# Computed values of band gap and shear modulus for crystals that contain oxygen

The following values of band gap and shear modulus were computed for 10 crystals that contain oxygen. All calculations were performed with WC in GPAW.

```
crystal	structure	band gap (eV)	shear modulus (GPa)
WO3	ReO3 type	0.560	131.26
SrGe2PbO6	Fm-3m	0.000	122.53
Mg3ZnO4	Pm-3m	2.216	110.41
KTaO3	cubic perovskite	2.096	128.31
BaO	rock salt	1.855	40.19
BaGe2PbO6	Fm-3m	0.000	117.71
ZrSiO4	F-43m	5.143	20.01
Mg3ZnO4	P4/mmm	2.574	109.54
TiSiO4	F-43m	4.100	25.51
MgTiO3	cubic perovskite	1.736	91.60
```

As a rule, though not without exceptions, the band gap is smaller for those crystals whose shear modulus is higher. An exception to this is found in Mg3ZnO4 (Pm-3m) and BaO. The shear modulus of Mg3ZnO4 (Pm-3m) is higher (110.41 GPa against 40.19 GPa), yet its band gap is larger, at 2.216 eV compared with 1.855 eV. A calculation with WC usually yields a band gap smaller than the measured one.